We calculated the mean nearest-neighbour distance, density and minimum direct gap of 9 crystals of space group C2/c. The method was PBEsol, and the program was Quantum ESPRESSO 7.5. The results are in the table. Unlike the other columns, the mean atomic mass was not computed. It was derived from the formula.

| crystal | mean atomic mass (u) | mean nearest-neighbour distance (Å) | density (g/cm³) | minimum direct gap (eV) |
|---|---|---|---|---|
| BiO2 | 80.33 | 2.1228 | 9.427 | 1.2 |
| FeAs4 | 71.11 | 2.3179 | 6.612 | 0.3 |
| VAg3O4 | 54.82 | 1.9000 | 6.497 | 1.1 |
| Li2PbO3 | 44.85 | 2.1513 | 6.981 | 1.3 |
| Y2ZrO5 | 43.63 | 2.1127 | 5.158 | 4.4 |
| SrSe2C2N2 | 42.51 | 1.5654 | 3.528 | 3.2 |
| K2HfF6 | 41.19 | 2.1982 | 4.843 | 6.7 |
| Ca2VN3 | 28.85 | 1.9860 | 3.499 | 1.8 |
| NaMgBO3 | 17.68 | 1.6850 | 2.935 | 3.7 |

A higher mean atomic mass generally went with a smaller minimum direct gap. This was a tendency, not a strict rule. An exception appeared with Y2ZrO5. Its mean atomic mass of 43.63 u exceeded the 28.85 u of Ca2VN3. Its minimum direct gap of 4.4 eV was nonetheless larger than that of Ca2VN3, which was 1.8 eV. The minimum direct gap was largest for K2HfF6 (6.7 eV) and smallest for FeAs4 (0.3 eV).